# Data on bulk modulus, elastic constant C44, shear modulus and longitudinal speed of sound for crystals that contain cadmium

The table below holds the bulk modulus, elastic constant C44, shear modulus and longitudinal speed of sound of 18 crystals that contain cadmium, obtained from PET-OMat-S calculations performed in UPET 0.3.1.

| crystal | structure | bulk modulus (GPa) | C44 (GPa) | shear modulus (GPa) | longitudinal speed of sound (km/s) |
|---|---|---|---|---|---|
| CdPb2Te2Se | I4/mmm | 34 | 13 | 19.23 | 2.852 |
| Cd3Ni | Cu3Au type | 91 | 37 | 15.53 | 3.515 |
| Mg3Zn2CdTe6 | P3m1 | 37 | 12 | 14.41 | 3.518 |
| K4CdP2 | R-3m | 16 | 5 | 7.84 | 3.522 |
| CdCuAgSnSe4 | I-4 | 49 | 23 | 15.92 | 3.556 |
| ZnCd5Se3S3 | P3m1 | 50 | 15 | 16.57 | 3.816 |
| Zn2Cd3TeS4 | I-4m2 | 53 | 24 | 19.35 | 4.085 |
| CdS | P6_3mc | 54 | 16 | 18.01 | 4.111 |
| CdCuS2 | R3m | 62 | 12 | 14.55 | 4.190 |
| In2CdSiAs4 | I-42m | 53 | 37 | 27.85 | 4.211 |
| MgZn2Cd3S6 | P3m1 | 57 | 19 | 21.16 | 4.609 |
| Zn5CdSe2S4 | P3m1 | 61 | 24 | 27.53 | 4.645 |
| Be3Cd2TeS4 | R3m | 59 | 25 | 25.22 | 4.707 |
| SrCd3O4 | Pm-3m | 108 | 49 | 49.47 | 5.012 |
| CdSnN2 | P-4m2 | 117 | 69 | 51.03 | 5.254 |
| MgCdCu2O4 | P3m1 | 111 | 20 | 25.42 | 5.265 |
| CdCo4O5 | I-4m2 | 117 | 44 | 26.95 | 5.303 |
| MgZn3Cd2O6 | P3m1 | 108 | 30 | 33.67 | 5.321 |

A higher longitudinal speed of sound mostly goes with a higher bulk modulus. The trend does not hold for In2CdSiAs4 and Cd3Ni. Although the longitudinal speed of sound of In2CdSiAs4 is higher (4.211 km/s versus 3.515 km/s), its bulk modulus, 53 GPa, is lower than that of Cd3Ni, 91 GPa.

With 5.321 km/s, MgZn3Cd2O6 shows the highest longitudinal speed of sound. CdPb2Te2Se shows the lowest, with 2.852 km/s. Although Cd3Ni and CdCuAgSnSe4 share almost the same longitudinal speed of sound (3.515 km/s, 3.556 km/s), their bulk moduli differ clearly, at 91 GPa and 49 GPa.